# On the volume per atom, elastic constant C11, elastic constant C44 and lattice parameter c of crystals of space group P-3m1 that contain oxygen

The table lists volume per atom, elastic constant C11, elastic constant C44 and lattice parameter c for 10 crystals of space group P-3m1 that contain oxygen, calculated with PET-OMat-S+D3(BJ) in UPET 0.3.1. These calculations say nothing about whether all of the crystals can be made. Some are known only on paper.

```
crystal    volume per atom (Å³)  C11 (GPa)  C44 (GPa)  c (Å)
Gd2O3                      14.1     233.45      73.82   5.89
ZrMo2O8                    16.6      88.91       4.32   6.05
La2O3                      16.2     207.38      59.68   6.08
K3LiCr2O8                  14.8      61.17      11.48   7.41
K3Cr2AgO8                  16.0      54.85       8.35   7.55
Sc2O3                      11.0     290.32      92.86   5.60
K3Cr2CuO8                  14.6      88.07      15.34   7.39
Lu2O3                      12.4     284.91      94.17   5.70
In2O3                      12.6     248.08      56.00   6.18
Y2O3                       13.5     252.85      80.53   5.83
```

Where the elastic constant C44 is higher, the elastic constant C11 is usually higher too. Compared with ZrMo2O8, K3LiCr2O8 has a higher elastic constant C44 (11.48 GPa, 4.32 GPa) and still a lower elastic constant C11 (61.17 GPa, 88.91 GPa). Averaged over the 3 crystals that contain potassium, the elastic constant C44 is 11.72 GPa. For the rest it is 65.91 GPa. The highest elastic constant C44 belongs to Lu2O3 (94.17 GPa), the lowest to ZrMo2O8 (4.32 GPa).